For 11 crystals of space group Cmc2_1 I calculated the effective hole mass and lattice parameter c with LDA, running the calculations in SIESTA. The results are in the table that follows.

| crystal | hole mass (mₑ) | c (Å) |
|---|---|---|
| MgZnCdTeSe2 | 0.301 | 6.9010 |
| Cd3Se2S | 0.222 | 6.8620 |
| Mg2CdSe2S | 0.468 | 6.7312 |
| Mg3Se2S | 0.581 | 6.6206 |
| Si3GeC2 | 0.594 | 5.4334 |
| In3BN4 | 1.165 | 5.0800 |
| LiGe2N3 | 0.812 | 5.0402 |
| LiSi2N3 | 2.529 | 4.7496 |
| Al3BN4 | 0.671 | 4.6982 |
| Li2SiO3 | 2.198 | 4.5824 |
| Sc3BN4 | 1.249 | 4.4280 |

A larger effective hole mass usually goes with a smaller lattice parameter c here. The tendency does not hold for In3BN4 and Al3BN4. The effective hole mass of In3BN4 is 1.165 mₑ and that of Al3BN4 is 0.671 mₑ, but the lattice parameter c of In3BN4, 5.0800 Å, is larger than the 4.6982 Å of Al3BN4. The 3 crystals that contain lithium have a mean effective hole mass of 1.846 mₑ, the others one of 0.656 mₑ.